The elastic constant C13, mean nearest-neighbour distance and elastic constant C33 of crystals of space group R-3m that contain phosphorus

This table covers 19 crystals of space group R-3m that contain phosphorus. For each, the elastic constant C13, mean nearest-neighbour distance and elastic constant C33 were computed with PET-OMAD-S. UPET 0.3.1 was used.

```
crystal,C13 (GPa),mean nearest-neighbour distance (Å),C33 (GPa)
Al3P3N8,85.90,1.75,693.4
SrP2C,24.73,2.01,42.4
Co2PF,126.19,2.21,430.8
Ta2Nb3P5,143.23,2.48,241.8
TaNbP2,168.78,2.51,221.7
TaAgP2,94.01,2.58,208.4
Mg6AsP3,32.53,2.59,100.0
Al2SbP,57.64,2.60,119.9
YSc3P4,60.73,2.66,153.5
Mg12BiAs6P,29.68,2.66,80.4
Cd6As3P,45.61,2.68,92.1
La2PN,70.36,2.75,120.4
In2SbP,46.55,2.81,81.7
K4HgP2,8.92,2.89,41.4
Rb4HgP2,7.87,2.97,36.6
Cs4HgP2,8.02,3.05,34.8
K4PBr,5.47,3.19,14.5
Ba2PCl,20.11,3.20,37.4
Ba2PI,17.85,3.29,34.3
```

- Crystals with a larger mean nearest-neighbour distance mostly have a lower elastic constant C33. This is a tendency, not a strict rule.
- Against this tendency, the elastic constant C33 of YSc3P4 (153.5 GPa) is higher than that of SrP2C (42.4 GPa), although YSc3P4 has a larger mean nearest-neighbour distance (2.66 Å against 2.01 Å).
- At the top of the range in mean nearest-neighbour distance stands Ba2PI, with 3.29 Å. At the bottom stands Al3P3N8, with 1.75 Å.
- Consider K4HgP2 2.89 Å, Rb4HgP2 2.97 Å, Cs4HgP2 3.05 Å. One element is replaced by the next one down its group. The mean nearest-neighbour distance rises every time.